Films that contain zinc: band gap, ionisation energy and electron affinity

Below are the calculated band gap, ionisation energy and electron affinity of 8 films that contain zinc. All values were obtained with PBE in GPAW. Structural relaxation preceded these calculations and was carried out with LDA.

```
crystal           crystal structure    film  band gap (eV)  ionisation energy (eV)  electron affinity (eV)
ZnSnO3(001)                    C2/m  17.4 Å           1.43                   7.645                     6.2
Mg2ZnCdO4(11-20)               P3m1   8.2 Å           1.65                   5.572                     3.9
ZnCd2Te2Se(010)                Imm2   8.7 Å           1.31                   5.125                     3.8
ZnSnP2(110)                   I-42d   7.9 Å           0.67                   5.095                     4.4
HgZnTe2(11-20)                  R3m   8.8 Å           1.24                   4.964                     3.7
ZnSnSb2(110)                  I-42d   4.4 Å           0.48                   4.732                     4.2
LiZnSb(11-20)                P6_3mc   6.5 Å           0.31                   4.353                     4.0
ZnCdSb3I(010)                    Cc   5.0 Å           0.87                   4.151                     3.3
```

Crystals with a larger band gap tend to have a higher ionisation energy. ZnCdSb3I(010) and ZnSnSb2(110) run against this tendency: ZnCdSb3I(010) has the larger band gap (0.87 eV against 0.48 eV), yet its ionisation energy is lower (4.151 eV against 4.732 eV).